### The band gaps of crystals of space group R-3c

Using GPAW 26.7.0 with LDA, the band gaps were calculated for 16 crystals of space group R-3c, and the table below gives the values. All calculations start from structures relaxed earlier with r2SCAN. The mean atomic mass follows from the chemical formula alone and is not a result of the calculations.

\begin{tabular}{lrr}
\hline
crystal & band gap (eV) & mean atomic mass (u) \\
\hline
CaCO3 & 4.91 & 20.02 \\
LiNbO3 & 2.50 & 29.57 \\
Y2O3 & 4.35 & 45.16 \\
LiTaO3 & 3.17 & 47.18 \\
LuAlO3 & 3.31 & 49.99 \\
LuScO3 & 2.88 & 53.58 \\
In2O3 & 1.06 & 55.53 \\
WO3 & 0.94 & 57.96 \\
Zr3C2 & 0.00 & 59.54 \\
LuAsO3 & 0.16 & 59.58 \\
Zr3N2 & 0.00 & 60.34 \\
Lu2O3 & 3.88 & 79.59 \\
Lu2S3 & 2.27 & 89.22 \\
TeSe3 & 0.00 & 91.13 \\
Hf3N2 & 0.00 & 112.70 \\
Lu2Te3 & 0.98 & 146.55 \\
\hline
\end{tabular}

Where the mean atomic mass is higher, the band gap is mostly smaller. Against this trend, Lu2O3 has a higher mean atomic mass than In2O3 (79.59 u and 55.53 u), but a band gap that is larger, 3.88 eV as opposed to 1.06 eV. Averaged over the 10 crystals that contain oxygen, the band gap is 2.72 eV. For the remaining crystals the mean is 0.54 eV.